### Volume per atom and net spin moment per atom of crystals that contain cobalt

The table below lists the volume per atom and net spin moment per atom of 10 crystals that contain cobalt, all of which I calculated with PBE in VASP 6.6.1.

| crystal | structure | volume per atom (Å³) | net moment per atom (μB) |
|---|---|---|---|
| La5Al2Co2Sn | Cmcm | 26.3 | 0.00 |
| Sr3Co4Sb4 | Fmm2 | 22.5 | 0.00 |
| Al5CoNi3Ru | Amm2 | 12.4 | 0.09 |
| NbCo6Mo | P4/mmm | 11.7 | 0.17 |
| CoNi3W8 | Pm-3m | 15.9 | 0.20 |
| Li3Ti3Co6Pd | P6_3/mmc | 13.1 | 0.41 |
| ZrCo | CsCl type | 16.3 | 0.46 |
| FeCo2B | Pnma | 9.5 | 1.15 |
| Co2Rh | P-6m2 | 12.2 | 1.37 |
| Fe4CoNi2Cu | P4/mmm | 11.5 | 1.65 |

On the whole, the net spin moment per atom is smaller where the volume per atom is larger. The net spin moment per atom of ZrCo is larger than that of Al5CoNi3Ru (0.46 μB against 0.09 μB), even though ZrCo has the larger volume per atom (16.3 Å³ against 12.4 Å³). The volume per atom hardly differs between Al5CoNi3Ru (12.4 Å³) and Co2Rh (12.2 Å³), yet the net spin moment per atom does: 0.09 μB against 1.37 μB.